Below are 12 antimony-doped crystals that contain silicon with their maximum gap near the Fermi level, change in volume per atom and substitution energy. The values come from PBE calculations run in GPAW 26.7.0.

\begin{tabular}{lrrrrr}
\hline
crystal & crystal structure & defect & max. gap near the Fermi level (eV) & change in volume (\%) & substitution energy (eV) \\
\hline
SiC & P3m1 & Sb-doped, cell of 40 atoms & 1.764 & 2.15 & 4.402 \\
SiSnC2 & P3m1 & Sb-doped, cell of 32 atoms & 1.392 & -0.16 & 1.570 \\
GeSiC2 & P-4m2 & Sb-doped, cell of 32 atoms & 1.380 & 1.65 & 2.773 \\
SiGe5N8 & I-4 & Sb-doped, cell of 28 atoms & 1.153 & 3.75 & 3.376 \\
TiSiC2 & P3m1 & Sb-doped, cell of 32 atoms & 0.994 & 2.55 & 2.443 \\
Si7Ge3 & Imm2 & Sb-doped, cell of 30 atoms & 0.539 & 1.16 & 1.022 \\
Si4Ge & R3m & Sb-doped, cell of 30 atoms & 0.531 & 1.66 & 1.080 \\
SiGe & zinc blende & Sb-doped, cell of 32 atoms & 0.526 & 1.95 & 0.895 \\
Si & diamond & Sb-doped, cell of 32 atoms & 0.514 & 1.43 & 0.990 \\
Si3Ge2 & R-3m & Sb-doped, cell of 30 atoms & 0.396 & 1.70 & 0.974 \\
Si5Ge & P3m1 & Sb-doped, cell of 36 atoms & 0.394 & 1.34 & 1.085 \\
Si4Ge3Sn & Cm & Sb-doped, cell of 32 atoms & 0.223 & 0.14 & 0.469 \\
\hline
\end{tabular}

Sb-doped SiC has the largest maximum gap near the Fermi level in the table, 1.764 eV. The smallest maximum gap near the Fermi level belongs to Sb-doped Si4Ge3Sn, at 0.223 eV. The maximum gap near the Fermi level mostly follows the substitution energy. A higher substitution energy usually comes with a larger maximum gap near the Fermi level.

Not every crystal fits. Sb-doped Si5Ge has the higher substitution energy (1.085 eV, against 0.895 eV for Sb-doped SiGe) but the smaller maximum gap near the Fermi level (0.394 eV, against 0.526 eV). Of the crystals listed, 4 contain carbon. Their mean maximum gap near the Fermi level is 1.382 eV, while the remaining crystals average 0.534 eV. Each defect is neutral, and its energy assumes that atoms are exchanged with the pure elements.